The table summarizes PBEsol results from VASP for the change in volume per atom, distance to the site's neighbours and substitution energy of 7 point defects in crystals that contain molybdenum.

```
crystal   crystal structure                      defect  change in volume (%)  mean distance to neighbours (Å)  substitution energy (eV)
VMoN2                 P-6m2  Sb-doped, cell of 32 atoms                 2.615                             2.34                     5.596
TlMo3Te3             P6_3/m  Zn-doped, cell of 28 atoms                -1.229                             3.48                     1.057
NaMo3Se3             P6_3/m  Li-doped, cell of 28 atoms                -0.747                             3.36                     0.277
WMo3N4                P-3m1   B-doped, cell of 32 atoms                 0.662                             2.18                     0.148
Re2MoSe4                 P1   W-doped, cell of 28 atoms                -0.088                             2.62                     0.119
WMo2                 I4/mmm  Hf-doped, cell of 27 atoms                 0.876                             2.77                    -0.571
RbMo3Te3             P6_3/m  Ba-doped, cell of 28 atoms                -2.834                             3.62                    -0.818
```

At one end of the range sits Sb-doped VMoN2, with a change in volume per atom of 2.615 %. At the other end is Ba-doped RbMo3Te3, with -2.834 %. Broadly, crystals with a larger change in volume per atom tend to have a smaller distance to the site's neighbours. Not every crystal follows this pattern. Compare Sb-doped VMoN2 and B-doped WMo3N4, whose change in volume per atom values are 2.615 % and 0.662 %, respectively. Although the change in volume per atom of Sb-doped VMoN2 is larger, its distance to the site's neighbours (2.34 Å) is larger than that of B-doped WMo3N4 (2.18 Å).

Defect energies are given for neutral defects, with atoms exchanged with the pure elements.